Minimum direct gaps of crystals that contain silicon from calculation

We calculated the minimum direct gaps of 14 crystals that contain silicon with vdW-DF-C09 in SIESTA 5.4.2. The results are collected in the table. The structures used here had been relaxed with PBE in a previous step. Only the chemical formula is needed for the mean atomic mass, so it is not a result of the calculations.

| crystal | structure | mean atomic mass (u) | minimum direct gap (eV) |
|---|---|---|---|
| Zr2HfSiO8 | P-4m2 | 43.08 | 1.58 |
| SiGeSn2O8 | Pmmm | 38.84 | 0.67 |
| Si2SnC3 | P3m1 | 35.15 | 2.65 |
| Mg2SiSnO6 | R3 | 29.14 | 3.37 |
| ZnSiO3 | Ibam | 28.29 | 3.54 |
| Si3SnO8 | R3m | 27.58 | 2.96 |
| SiGeO4 | P2/c | 27.45 | 2.62 |
| TiSiC2 | P3m1 | 24.99 | 1.31 |
| Si3GeO8 | R3m | 23.74 | 4.56 |
| Si3GeO8 | P4/mmm | 23.74 | 0.74 |
| SiC | wurtzite | 20.05 | 3.89 |
| SiO2 | P3_221 | 20.03 | 5.92 |
| SiO2 | P6_222 | 20.03 | 5.72 |
| SiO2 | I4_1/amd | 20.03 | 6.31 |

- The minimum direct gap and the mean atomic mass tend to run in opposite directions: a larger minimum direct gap usually comes with a lower mean atomic mass.
- Mg2SiSnO6 and Si3GeO8 (P4/mmm) run against this tendency. The minimum direct gap is 3.37 eV for Mg2SiSnO6 and 0.74 eV for Si3GeO8 (P4/mmm), but the mean atomic mass of Mg2SiSnO6, 29.14 u, is higher than that of Si3GeO8 (P4/mmm), 23.74 u.
- Among these crystals, the minimum direct gap is largest for SiO2 (I4_1/amd), at 6.31 eV, and smallest for SiGeSn2O8, at 0.67 eV.